### Table of volume per atom and density for crystals of space group I-4

Calculations with PET-OMat-S in UPET gave the volume per atom and density of 9 crystals of space group I-4. The table shows the results. The formula alone gives the mean atomic mass. No calculation is needed for it.

| crystal | mean atomic mass (u) | volume per atom (Å³) | density (g/cm³) |
|---|---|---|---|
| GaPO4 | 27 | 15.645 | 2.913 |
| GaPSe4 | 69 | 28.210 | 4.087 |
| CdGe2SnP4 | 63 | 24.210 | 4.289 |
| Be2SiGeAs4 | 52 | 19.832 | 4.380 |
| ZnInCdCuS4 | 61 | 22.324 | 4.504 |
| GaInCdSe4 | 88 | 28.472 | 5.106 |
| La4ZnHgSe8 | 104 | 32.419 | 5.317 |
| NiCu2SnSe4 | 78 | 22.636 | 5.689 |
| InAgAuBSe4 | 93 | 23.980 | 6.460 |

In this table, the volume per atom of La4ZnHgSe8 is the largest, at 32.419 Å³. That of GaPO4 is the smallest, at 15.645 Å³. There is a trend between the mean atomic mass and the volume per atom. Crystals with a higher mean atomic mass mostly show a larger volume per atom.

NiCu2SnSe4 and CdGe2SnP4 go against this trend. NiCu2SnSe4 has the higher mean atomic mass of the two, 78 u against 63 u. Yet its volume per atom is smaller: 22.636 Å³ against 24.210 Å³. Crystals that contain selenium number 5. On average their volume per atom is 27.143 Å³, against 20.503 Å³ for the others. Not all of these crystals may be possible to make. The calculations do not settle this, and some exist only on paper.